For 11 crystals of space group P-43m I calculated the band gap, elastic constant C11, shear modulus and bulk modulus with r2SCAN+rVV10, using VASP, and the following table sets out the results.

```
crystal	band gap (eV)	C11 (GPa)	shear modulus (GPa)	bulk modulus (GPa)
H4BrN	4.826	43.96	14	25
Au4BrN	1.248	78.77	3	76
GaIn3As4	0.247	92.42	32	63
In4AsP3	0.809	95.31	33	67
GaIn3P4	1.258	110.13	39	75
SiGe7	0.509	136.19	57	79
In4AsN3	0.000	142.78	39	110
Si5Ge3	0.653	154.84	64	91
GaIn3N4	0.277	204.24	62	161
Ta4GeC3	0.000	266.02	23	186
Si5C3	0.000	302.65	133	171
```

Where the band gap is larger, the bulk modulus is mostly lower. Not every pair fits. For Au4BrN and GaIn3As4 the band gap is 1.248 eV and 0.247 eV, the bulk modulus 76 GPa and 63 GPa, so Au4BrN has the higher bulk modulus in spite of its larger band gap. Consider GaIn3N4 0.277 eV, GaIn3P4 1.258 eV, GaIn3As4 0.247 eV. Each step replaces an element by the next one down the same group, but the band gap does not follow a single direction.